## Crystals of space group R-3c and their minimum direct gap and lattice parameter c

We calculated minimum direct gap and lattice parameter c for 13 crystals of space group R-3c with PBEsol, using the unnamed code, and put the results in the table below.

| crystal | minimum direct gap (eV) | c (Å) |
|---|---|---|
| Al2O3 | 6.0 | 13.0147 |
| CaCO3 | 5.2 | 16.8803 |
| YAlO3 | 5.1 | 12.5977 |
| AlGaO3 | 3.0 | 13.0397 |
| Ga2O3 | 3.0 | 13.4496 |
| Al2S3 | 2.7 | 16.3053 |
| Cs6Cl4O | 2.3 | 16.5179 |
| SrSnO3 | 2.1 | 13.8531 |
| GaInO3 | 1.5 | 13.1602 |
| Mg3N2 | 1.2 | 14.3122 |
| In2O3 | 1.2 | 14.5358 |
| Co2O3 | 0.6 | 12.8381 |
| NaBiO3 | 0.5 | 13.9868 |

As far as this table goes, minimum direct gap and lattice parameter c look unrelated.